## Calculated Young's modulus, formation energy and Poisson's ratio for crystals of space group Amm2

This log entry collects the Young's modulus, formation energy and Poisson's ratio of 9 crystals of space group Amm2, calculated at the MACE-MPA-0 level in MACE.

| crystal | Young's modulus (GPa) | formation energy (eV/atom) | Poisson's ratio |
|---|---|---|---|
| MgMn5Ir2 | 132.0 | −0.05 | 0.256 |
| Cs2Y2Hg2SeS5 | 36.6 | −1.29 | 0.268 |
| Ga12Co3Ir | 131.6 | −0.30 | 0.285 |
| Ta3Nb3Al4 | 251.8 | −0.21 | 0.294 |
| Al2In2SbAs3 | 64.1 | −0.28 | 0.312 |
| NiPt2Ge2 | 134.1 | −0.38 | 0.355 |
| ZnCoCu4Pb2Se8 | 32.3 | −0.26 | 0.388 |
| Cu6BiSbTe8 | 27.1 | −0.08 | 0.393 |
| Zr3TiN4O2 | 63.4 | −2.05 | 0.419 |

At the top of the range sits MgMn5Ir2, with a formation energy of −0.05 eV/atom. Zr3TiN4O2 is at the bottom with −2.05 eV/atom. Knowing the formation energy of a crystal here says little about its Poisson's ratio.